Table of lattice parameter a, density of states near the Fermi level and density: crystals with the hcp structure

This table holds calculated lattice parameter a, density of states near the Fermi level and density for 6 crystals with the hcp structure. The method was optB88-vdW, and the program was CP2K.

\begin{tabular}{lrrr}
\hline
crystal & a (Å) & DOS within 0.2 eV of the Fermi level (states/eV per atom) & density (g/cm³) \\
\hline
Os & 2.75 & 0.6 & 22.16 \\
Au & 2.91 & 0.3 & 18.19 \\
Ru & 2.73 & 0.8 & 12.13 \\
Nb & 2.87 & 1.4 & 8.21 \\
Ti & 2.92 & 1.2 & 4.64 \\
Y & 3.63 & 2.0 & 4.59 \\
\hline
\end{tabular}

A higher density tends to go with a smaller lattice parameter a, with some exceptions. Os and Ru go against this tendency. The density of Os is 22.16 g/cm³ and that of Ru is 12.13 g/cm³, but the lattice parameter a of Os, 2.75 Å, is larger than that of Ru, 2.73 Å.